**Computed values for crystals of space group Fmm2 that contain oxygen: mean nearest-neighbour distance and density**

For 9 crystals of space group Fmm2 that contain oxygen, we collect here the mean nearest-neighbour distance and density as calculated with SevenNet-0 using SevenNet. The mean atomic mass is not a calculated result but follows directly from the chemical formula.

| crystal | mean nearest-neighbour distance (Å) | mean atomic mass (u) | density (g/cm³) |
|---|---|---|---|
| Hf3SnO8 | 2.0503 | 65.2 | 9.42 |
| Li4CuAgAu2O4 | 1.9818 | 54.8 | 6.92 |
| Ba6Sr6Pb4SO3 | 2.8739 | 112.9 | 5.67 |
| Ba6Sr6Pb4S3O | 2.9774 | 114.5 | 5.23 |
| HfSi2SnO8 | 1.7249 | 40.1 | 2.82 |
| HfSi3O8 | 1.6494 | 32.6 | 2.61 |
| Si3SnO8 | 1.6413 | 27.6 | 2.25 |
| Si3GeO8 | 1.6245 | 23.7 | 2.11 |
| ZrSi3O8 | 1.6524 | 25.3 | 2.00 |

Of all entries, Hf3SnO8 shows the highest density, 9.42 g/cm³, and ZrSi3O8 the lowest, 2.00 g/cm³. There is a general trend for the density to be higher where the mean atomic mass is higher. Not every crystal follows this pattern. Compare Ba6Sr6Pb4S3O and Hf3SnO8, whose mean atomic mass values are 114.5 u and 65.2 u, respectively. Although the mean atomic mass of Ba6Sr6Pb4S3O is higher, its density (5.23 g/cm³) is lower than that of Hf3SnO8 (9.42 g/cm³). Ba6Sr6Pb4S3O is the less dense of the two even though its atoms are heavier. The reason is that they take up more room, with a volume per atom of 36.373 Å³ against 11.488 Å³ for Hf3SnO8. Since density is mean atomic mass divided by volume per atom, the extra room more than offsets the heavier atoms. On average, the density comes to 2.36 g/cm³ for the 5 crystals that contain silicon and to 6.81 g/cm³ for the others.